### Films with (010) faces and their calculated electron affinity, minimum direct gap and ionisation energy

The table below lists the electron affinity, minimum direct gap and ionisation energy of 8 films with (010) faces, which we calculate with MS2 in VASP. The calculations start from crystal structures relaxed with r2SCAN.

```
crystal	crystal structure	film	electron affinity (eV)	minimum direct gap (eV)	ionisation energy (eV)
SiGeO4(010)	Cmmm	9.2 Å	5.3	2.5	7.7
TaVO5(010)	P2_1/m	9.3 Å	5.1	1.4	6.5
NaNO2(010)	Imm2	8.1 Å	4.3	2.3	6.5
NaMoO3F(010)	P2_1/m	3.7 Å	4.2	4.0	8.2
ZnWO4(010)	P2/c	11.4 Å	4.1	3.3	7.3
GeSnSb2Te5(010)	Cm	12.4 Å	4.0	0.6	4.6
Tl3AsSe2S(010)	Cm	14.4 Å	3.5	1.2	4.7
Ca2PbO4(010)	Pbam	4.9 Å	3.0	2.1	5.0
```

NaMoO3F(010) has the largest minimum direct gap in the table, 4.0 eV, and GeSnSb2Te5(010) has the smallest, 0.6 eV. Crystals with a higher ionisation energy tend to have a larger minimum direct gap as well, though the relation is not strict. SiGeO4(010) and ZnWO4(010) go against this tendency: SiGeO4(010) has the higher ionisation energy (7.7 eV against 7.3 eV), yet its minimum direct gap is smaller (2.5 eV against 3.3 eV).